For 10 crystals of space group P4/mmm, the table gives Young's modulus and volume per atom as calculated with r2SCAN in the unnamed plane-wave code.

```
crystal    Young's modulus (GPa)  volume per atom (Å³)
Li2MgBi                     67.2                  20.9
CaMgHf2P4                  165.8                  19.3
SrCaF4                      99.7                  14.8
Al3Cu                      153.0                  14.6
Sr2GaSbO6                  260.4                  12.4
Ca2Ti2O5                   199.0                  12.1
AlCo2W                     384.0                  12.0
SrGe2PbO6                  314.8                  11.2
Sc2AlN3                    415.6                  10.5
TiNbCN                     491.3                  10.4
```

Volume per atom and Young's modulus tend to move in opposite directions, a larger volume per atom mostly paired with a lower Young's modulus. Against this tendency, CaMgHf2P4 has a larger volume per atom than SrCaF4 (19.3 Å³ against 14.8 Å³) and yet a higher Young's modulus (165.8 GPa against 99.7 GPa). The 3 crystals that contain calcium have a mean Young's modulus of 154.8 GPa, the others one of 298.0 GPa.